For 11 crystals that contain tellurium, the table gives transverse speed of sound and elastic constant C44. Everything in it was computed with Stillinger-Weber in LAMMPS 22 Jul 2025.

\begin{tabular}{lrr}
\hline
crystal & transverse speed of sound (km/s) & C44 (GPa) \\
\hline
Zn6Te3SeS2 (P31m) & 2.619 & 28.21 \\
Zn5CdTe3S3 (P3m1) & 2.500 & 25.51 \\
Cd5TeSe2S2 (I-4m2) & 2.366 & 35.45 \\
Cd2TeS (P3m1) & 2.186 & 25.60 \\
Cd5Te2Se2S (R3m) & 2.133 & 24.46 \\
Cd3Hg3TeS5 (P3m1) & 2.069 & 25.02 \\
Zn5Te4Se (I-4m2) & 2.059 & 27.58 \\
Cd6Te5S (P-4m2) & 1.953 & 25.79 \\
ZnCd3Te4 (P-43m) & 1.875 & 24.13 \\
ZnCd2Te3 (I-4m2) & 1.845 & 21.76 \\
Hg3TeS2 (P3m1) & 1.486 & 17.67 \\
\hline
\end{tabular}

Of all the crystals listed, Cd5TeSe2S2 has the highest elastic constant C44 and Hg3TeS2 the lowest elastic constant C44: 35.45 GPa and 17.67 GPa, respectively. There is a general tendency for the transverse speed of sound to be higher where the elastic constant C44 is higher, with some exceptions. Zn5Te4Se and Zn5CdTe3S3 go against it. The elastic constant C44 of Zn5Te4Se is higher than that of Zn5CdTe3S3 (27.58 GPa and 25.51 GPa), but the transverse speed of sound of Zn5Te4Se is lower: 2.059 km/s compared with 2.500 km/s. For the 4 crystals that contain selenium, the mean elastic constant C44 is 28.93 GPa. For all the others it is 23.64 GPa. Zn5CdTe3S3 and Cd6Te5S have nearly the same elastic constant C44 (25.51 GPa and 25.79 GPa), but clearly different values of transverse speed of sound: 2.500 km/s and 1.953 km/s.